# Elastic constant C11 and lattice parameter c of crystals of space group R-3c

I ran r2SCAN calculations in the unnamed plane-wave code for 7 crystals of space group R-3c, and the table collects their elastic constant C11 and lattice parameter c.

| crystal | C11 (GPa) | c (Å) |
|---|---|---|
| Al2O3 | 500.1 | 12.995 |
| Ga2O3 | 412.0 | 13.442 |
| Rh2O3 | 388.6 | 13.878 |
| GaBO3 | 457.3 | 14.198 |
| In2O3 | 298.9 | 14.562 |
| Ni2CuSn3 | 161.3 | 15.107 |
| CdCO3 | 193.6 | 16.292 |

The highest elastic constant C11 in the table belongs to Al2O3 (500.1 GPa), the lowest to Ni2CuSn3 (161.3 GPa). Crystals with a larger lattice parameter c mostly have a lower elastic constant C11, though not in every case. One case against the trend: for GaBO3 the lattice parameter c is 14.198 Å and the elastic constant C11 is 457.3 GPa, for Ga2O3 the lattice parameter c is 13.442 Å and the elastic constant C11 is 412.0 GPa. The larger lattice parameter c here comes with the higher elastic constant C11. I find a steady drop in elastic constant C11 along Al2O3 500.1 GPa, Ga2O3 412.0 GPa, In2O3 298.9 GPa, as one element moves down its group.